Films with (010) faces compared by work function and density of states near the Fermi level

This entry collects calculated values of the work function and density of states near the Fermi level for 10 films with (010) faces. All calculations were carried out in VASP 6.6.1 at the r2SCAN level. The calculations start from structures that had already been relaxed at the PBEsol level.

| crystal | crystal structure | film | work function (eV) | DOS within 0.2 eV of the Fermi level (states/eV per atom) |
|---|---|---|---|---|
| Nb2WMo(010) | Cmmm | 4.5 Å | 4.6 | 1.031 |
| PdPtSi2(010) | Pmc2_1 | 6.0 Å | 4.9 | 0.497 |
| Sc2Pt3Si2(010) | – | 13 Å, Sc at the surface | 3.7 | 0.374 |
| InAg2Sn(010) | P2_1/m | 4.9 Å | 4.3 | 0.362 |
| Ta2NbN3(010) | Imm2 | 9.0 Å | 4.5 | 0.432 |
| TiPtSi2(010) | Pmn2_1 | 5.5 Å | 4.1 | 0.601 |
| HfNiSiGe(010) | P2_1/m | 5.5 Å | 4.5 | 0.640 |
| FeNiB2(010) | Pmc2_1 | 3.9 Å | 5.1 | 0.408 |
| CoNiSi2(010) | Pmn2_1 | 5.2 Å | 5.0 | 0.912 |
| ZrPtSi2(010) | Pmc2_1 | 6.9 Å | 3.0 | 0.654 |

No consistent relation between the density of states near the Fermi level and the work function can be seen in these data.